## Point defects in crystals that contain sodium: maximum atomic spin moment and maximum gap near the Fermi level

The maximum atomic spin moment and maximum gap near the Fermi level of 12 point defects in crystals that contain sodium were calculated with VASP at the PBEsol level and are collected in the table. The geometries used here come from an earlier relaxation with PBE.

```
crystal      crystal structure                                                             defect  max. spin moment of an atom (μB)  max. gap near the Fermi level (eV)
Na2TaNbO6                   R3                                          N-doped, cell of 30 atoms                              0.46                                1.56
Na2SeO4                   Fddd                                       Se vacancy, cell of 27 atoms                              1.23                                1.91
NaLiNbSbO6                  R3                                         Mo-doped, cell of 40 atoms                              0.61                                2.13
NaAgCl2                   P2/m                         Ag vacancy (site 2 of 2), cell of 23 atoms                              0.22                                2.33
Na4Li2MnCl8             I4/mmm                           far pair of Br dopants, cell of 30 atoms                              4.45                                2.36
NaH                     I4/mmm  Ba-doped, +1% biaxial strain in the (001) plane, cell of 32 atoms                              0.19                                2.53
CsNaH2O2                    Pm                                       Na vacancy, cell of 47 atoms                              0.20                                2.69
NaBr                 rock salt                                         Te-doped, cell of 32 atoms                              0.40                                2.73
NaLiC2                      C2                                         Ba-doped, cell of 24 atoms                              0.13                                2.80
Na2BrCl                   R-3m                                       Cl vacancy, cell of 27 atoms                              0.01                                3.05
Na2CO3                    C2/m                                         Al-doped, cell of 48 atoms                              0.10                                3.35
NaSb3F10                  P6_3                                         Pb-doped, cell of 28 atoms                              0.28                                3.71
```

Of these crystals, Pb-doped NaSb3F10 has the largest maximum gap near the Fermi level, at 3.71 eV, whilst N-doped Na2TaNbO6 has the smallest maximum gap near the Fermi level, at 1.56 eV. On the whole, the maximum atomic spin moment is smaller where the maximum gap near the Fermi level is larger. Not every pair fits. Na4Li2MnCl8 (far pair of Br dopants) has a maximum gap near the Fermi level of 2.36 eV and N-doped Na2TaNbO6 one of 1.56 eV, yet the maximum atomic spin moment of Na4Li2MnCl8 (far pair of Br dopants) (4.45 μB) is larger than that of N-doped Na2TaNbO6 (0.46 μB).